### Crystals of space group F-43m: Young's modulus, Debye temperature, longitudinal speed of sound and minimum direct gap

This table contains Young's modulus, Debye temperature, longitudinal speed of sound and minimum direct gap of 8 crystals of space group F-43m. The values come from PBE calculations run in CP2K 2026.2.

| crystal | Young's modulus (GPa) | elastic Debye temperature (K) | longitudinal speed of sound (km/s) | minimum direct gap (eV) |
|---|---|---|---|---|
| TiCO4 | 94.9 | 538 | 9.29 | 3.719 |
| BaSrHfTiO6 | 254.2 | 542 | 6.67 | 2.351 |
| BaSrZrTiO6 | 235.2 | 568 | 7.16 | 2.274 |
| SiGe5N8 | 402.5 | 813 | 8.62 | 1.833 |
| Hf5SiN8 | 287.6 | 482 | 6.14 | 1.293 |
| SiPbO4 | 25.0 | 188 | 5.17 | 0.613 |
| TaMnAlRh | 300.2 | 455 | 5.91 | 0.327 |
| TaMnAlCo | 316.3 | 494 | 6.09 | 0.179 |

Crystals with a larger minimum direct gap tend to have a higher longitudinal speed of sound as well. BaSrHfTiO6 and SiGe5N8 do not follow this tendency. BaSrHfTiO6 has the larger minimum direct gap (2.351 eV against 1.833 eV), but its longitudinal speed of sound is lower (6.67 km/s against 8.62 km/s). A second exception is SiPbO4 against TaMnAlCo: the minimum direct gap of SiPbO4 is larger (0.613 eV against 0.179 eV), yet its longitudinal speed of sound is lower (5.17 km/s against 6.09 km/s).